Computed effective electron mass, transverse speed of sound, Young's modulus and elastic constant C33 of crystals of space group I-4

For 16 crystals of space group I-4, the table reports the effective electron mass, transverse speed of sound, Young's modulus and elastic constant C33. These are calculated values: the unnamed code was used with PBE throughout.

```
crystal     electron mass (mₑ)  transverse speed of sound (km/s)  Young's modulus (GPa)  C33 (GPa)
GaInHgTe4                0.079                               1.5                   32.3      34.95
GaInCdSe4                0.125                               1.8                   41.5      42.21
ZnAlInSe4                0.155                               2.1                   49.9      51.22
SnSiO4                   0.622                               2.1                   34.6      38.14
ZnAlGaSe4                0.165                               2.3                   58.8      60.93
LiIn2CuS4                0.153                               2.3                   55.2      69.29
ZnAl2Se4                 0.182                               2.4                   59.9      60.80
ZrHfTiGeO8               2.388                               2.8                  147.7     288.08
Zn4SiGeO8                0.288                               3.0                  113.5     160.50
AlPO4                    0.562                               3.3                   51.4      63.47
Hf2SiGeO8                1.262                               3.4                  244.4     301.54
ZrHfGe2O8                0.828                               3.5                  228.6     286.54
Zr2SiGeO8                1.651                               4.0                  229.5     282.74
Mg2SiSnN4                0.251                               4.3                  196.2     182.23
SiGe5N8                  0.237                               4.5                  269.3     280.05
BPO4                     0.579                               4.8                  135.3     160.33
```

The largest effective electron mass in the table belongs to ZrHfTiGeO8, at 2.388 mₑ. The smallest belongs to GaInHgTe4, at 0.079 mₑ. Crystals with a higher elastic constant C33 mostly have a larger effective electron mass as well, though not in every case. Not every pair follows the trend. LiIn2CuS4, whose elastic constant C33 is higher than that of SnSiO4 (69.29 GPa versus 38.14 GPa), has an effective electron mass of 0.153 mₑ, which is smaller than the 0.622 mₑ found for SnSiO4. ZrHfTiGeO8 and ZrHfGe2O8 are a useful pair to compare. Their elastic constant C33 is nearly equal, 288.08 GPa and 286.54 GPa, while the effective electron mass differs clearly, 2.388 mₑ and 0.828 mₑ.